Band gap and ionisation energy of films that contain selenium

Calculated values only: band gap and ionisation energy of 17 films that contain selenium, obtained with VASP 6.6.1 at the HSE06 level. Geometries come from an earlier relaxation with PBEsol.

| crystal | crystal structure | film | band gap (eV) | ionisation energy (eV) |
|---|---|---|---|---|
| PdSeS(010) | P2_1/c | 11.4 Å | 0.3 | 5.1 |
| Ge3Sn2Te3Se2(010) | Cm | 8.3 Å | 1.0 | 4.8 |
| HgSe(110) | zinc blende | 10.9 Å | 1.0 | 5.7 |
| PbSe(001) | rock salt | 18.5 Å | 1.1 | 4.7 |
| ZrHfSe4(100) | I-4m2 | 10.5 Å | 1.2 | 6.2 |
| Sb4Te3Se3(010) | C2/m | 8.3 Å | 1.4 | 5.2 |
| Sc2Sb2Te5Se(010) | Cm | 4.0 Å | 1.6 | 5.4 |
| CdSe(10-10) | wurtzite | 11.2 Å | 2.1 | 6.2 |
| ZnHgSe2(11-20) | P3m1 | 8.3 Å | 2.1 | 6.2 |
| CdHgTeSe(11-20) | R3m | 4.5 Å | 2.2 | 5.8 |
| GaCuSe2(110) | I-42d | 3.9 Å | 2.8 | 6.2 |
| Mg2SeS(010) | Pmmn | 16.0 Å | 2.9 | 5.6 |
| ZnCd2SeS2(100) | Imm2 | 6.1 Å | 2.9 | 6.4 |
| ZnSe(110) | zinc blende | 12.0 Å | 2.9 | 6.3 |
| Cd2SeS(11-20) | P3m1 | 4.2 Å | 3.2 | 6.6 |
| Zn2SeS(100) | Pmn2_1 | 7.8 Å | 3.6 | 6.7 |
| Mg5Se2S3(010) | Cm | 6.1 Å | 3.8 | 6.6 |

Sorting by band gap puts the crystals roughly, but not strictly, in order of rising ionisation energy. Mg2SeS(010) and ZrHfSe4(100) go against this: Mg2SeS(010) has the larger band gap (2.9 eV against 1.2 eV), yet its ionisation energy is lower, 5.6 eV against 6.2 eV.